We calculated the defect formation energy, maximum shift of a host atom and maximum atomic spin moment of 12 point defects in crystals that contain strontium with PBE, using the unnamed plane-wave code. The results are shown in the table below.

| crystal | crystal structure | defect | defect formation energy (eV) | max. shift of a host atom (Å) | max. spin moment of an atom (μB) |
|---|---|---|---|---|---|
| SrLiN | P4_2/mmc | N interstitial, cell of 25 atoms | 0.7 | 0.63 | 0.15 |
| Sr3LiSbO6 | R-3c | Sr vacancy, cell of 43 atoms | 8.2 | 0.61 | 0.12 |
| BaSrIn2O5 | Cc | In vacancy (6-fold site), cell of 35 atoms | 7.2 | 0.61 | 0.36 |
| BaSrHf2O6 | Cmmm | O interstitial, cell of 31 atoms | 2.8 | 0.52 | 1.08 |
| SrMn2O4 | I4_1/a | O vacancy (site 2 of 2), cell of 27 atoms | 3.7 | 0.52 | 3.25 |
| Sr2ScVO6 | I4/m | O vacancy (6-fold site), cell of 29 atoms | 3.6 | 0.45 | 0.65 |
| BaSrRu2O6 | Imm2 | O vacancy (site 1 of 3), cell of 29 atoms | 3.3 | 0.39 | 1.21 |
| SrTiO3 | cubic perovskite | O interstitial, cell of 41 atoms | 3.9 | 0.31 | 1.09 |
| SrCeO3 | P3m1 | Cu interstitial, −1.5% biaxial strain in the (0001) plane, cell of 46 atoms | 2.4 | 0.24 | 0.15 |
| NaSr2LaTi4O12 | P-42m | Na-on-Ti antisite, cell of 40 atoms | 10.9 | 0.23 | 0.27 |
| SrCa2F6 | I4/mmm | Sr vacancy, cell of 35 atoms | 13.4 | 0.14 | 0.18 |
| SrCrO3 | cubic perovskite | O vacancy, cell of 39 atoms | 3.0 | 0.14 | 1.60 |

If we compare the maximum shift of a host atom with the defect formation energy, no clear pattern appears. Knowing one of them here does not tell us much about the other. The defects here are neutral, and their energies are given for atoms exchanged with the pure elements.